## Calculated values: surface energy, minimum direct gap, electron affinity and mean nearest-neighbour distance of films with (11-20) faces

The table lists the surface energy, minimum direct gap, electron affinity and mean nearest-neighbour distance of 17 films with (11-20) faces, calculated with PBEsol in the unnamed plane-wave code.

| crystal | crystal structure | film | surface energy (J/m²) | minimum direct gap (eV) | electron affinity (eV) | mean nearest-neighbour distance (Å) |
|---|---|---|---|---|---|---|
| Mg2ZnO3(11-20) | P-3m1 | 7.5 Å | 2.06 | 1.229 | 3.4 | 2.036 |
| In2AsN(11-20) | R3m | 5.8 Å | 0.55 | 0.636 | 4.6 | 2.243 |
| AlGa2BAs4(11-20) | P3m1 | 7.7 Å | 0.48 | 1.305 | 4.1 | 2.279 |
| Mg2Zn3S5(11-20) | R3m | 7.7 Å | 0.52 | 2.792 | 3.4 | 2.302 |
| GaAlP2(11-20) | R3m | 7.7 Å | 0.93 | 1.620 | 4.4 | 2.332 |
| AlP(11-20) | wurtzite | 9.7 Å | 0.91 | 1.831 | 4.0 | 2.336 |
| Zn4HgTe2Se3(11-20) | R3m | 4.2 Å | 0.21 | 2.115 | 3.4 | 2.447 |
| GaIn4P5(11-20) | R3m | 8.2 Å | 0.67 | 1.374 | 4.0 | 2.466 |
| Ge3TeSeS(11-20) | P3m1 | 5.9 Å | 0.42 | 0.798 | 4.3 | 2.478 |
| GaIn2As3(11-20) | P3m1 | 4.2 Å | 0.46 | 1.695 | 3.7 | 2.497 |
| In5As3P2(11-20) | R3m | 6.4 Å | 0.63 | 0.753 | 4.6 | 2.571 |
| MgZn4Te5(11-20) | R3m | 4.3 Å | 0.27 | 2.136 | 3.3 | 2.583 |
| CuAgI2(11-20) | P3m1 | 10.8 Å | 0.08 | 1.392 | 3.6 | 2.587 |
| Ga3In2Sb5(11-20) | R3m | 4.4 Å | 0.40 | 1.263 | 3.8 | 2.660 |
| MgZn2Cd2Te5(11-20) | R3m | 8.9 Å | 0.28 | 1.739 | 3.6 | 2.663 |
| HgCdTe2(11-20) | P3m1 | 9.2 Å | 0.19 | 1.172 | 4.0 | 2.761 |
| CdPbTe2(11-20) | R-3m | 9.0 Å | 0.29 | 1.021 | 4.2 | 2.857 |

The minimum direct gap ranges from 0.636 eV for In2AsN(11-20) to 2.792 eV for Mg2Zn3S5(11-20). On the whole, the minimum direct gap falls as the electron affinity rises, though the trend admits exceptions.

AlP(11-20) has a larger electron affinity than Mg2ZnO3(11-20) (4.0 eV against 3.4 eV), yet its minimum direct gap is larger, at 1.831 eV against 1.229 eV. Of the entries, 5 contain zinc. Their minimum direct gap averages 2.002 eV, against 1.238 eV for the others.